Each row is one of 9 crystals of two elements, and the columns give the elastic constant C44 and mean nearest-neighbour distance. The numbers are calculated, using MACE-MPA-0 as implemented in MACE 0.3.16.

| crystal | structure | C44 (GPa) | mean nearest-neighbour distance (Å) |
|---|---|---|---|
| Si2C | I-4m2 | 85.1 | 1.99 |
| VPd3 | Cu3Au type | 120.3 | 2.77 |
| SiGe | P3m1 | 40.2 | 2.40 |
| SiSn | P-6m2 | 18.6 | 2.50 |
| Ge5Pb | P3m1 | 21.3 | 2.52 |
| FePt | CsCl type | 105.4 | 2.66 |
| Ni4N | P-43m | 13.7 | 1.74 |
| Al3Ag | Cu3Au type | 5.9 | 2.87 |
| ScZr3 | Cu3Au type | 53.5 | 3.20 |

The mean nearest-neighbour distance is largest for ScZr3 (3.20 Å) and smallest for Ni4N (1.74 Å). The mean nearest-neighbour distance and the elastic constant C44 seem unrelated for these crystals, at least in any way the table makes clear.